# Computed values of densities of states near the Fermi level for crystals of three elements

Calculations with HISS in the unnamed plane-wave code give the densities of states near the Fermi level listed below for 11 crystals of three elements. All calculations use crystal structures that had previously been relaxed with r2SCAN. The mean atomic masses are obtained from the formulas, not from the calculations.

```
crystal   structure  mean atomic mass (u)  DOS within 0.2 eV of the Fermi level (states/eV per atom)
La3ZrO        Pm-3m                104.79                                                      0.745
ScInCu     P6_3/mmc                 74.44                                                      0.453
Ti3W3Si4       Amm2                 80.75                                                      0.416
TaAlCu         Imma                 90.49                                                      0.379
Ni3CuSn2     P6/mmm                 79.51                                                      0.301
TiSiGe         F222                 49.53                                                      0.261
Sr2Cu3O5       Cmmm                 44.59                                                      0.247
VW2Si6         Fmmm                 65.24                                                      0.243
NbW2Si6        Fmmm                 69.90                                                      0.215
ScCuGe        P-62m                 60.38                                                      0.097
BaMgSi       P4/nmm                 63.24                                                      0.066
```

The mean atomic mass broadly follows the density of states near the Fermi level: where the density of states near the Fermi level is higher, the mean atomic mass is mostly higher too. One exception concerns TiSiGe and NbW2Si6. The density of states near the Fermi level is higher for TiSiGe (0.261 states/eV per atom) than for NbW2Si6 (0.215 states/eV per atom), while the mean atomic mass of TiSiGe, at 49.53 u, is lower than that of NbW2Si6, at 69.90 u. The tendency is also not followed by Sr2Cu3O5 relative to BaMgSi. At 0.247 states/eV per atom, the density of states near the Fermi level of Sr2Cu3O5 is higher than that of BaMgSi (0.066 states/eV per atom), whereas the mean atomic mass of Sr2Cu3O5, at 44.59 u, is lower than that of BaMgSi, at 63.24 u. Among these crystals, the density of states near the Fermi level of La3ZrO is the highest, at 0.745 states/eV per atom. That of BaMgSi is the lowest, at 0.066 states/eV per atom.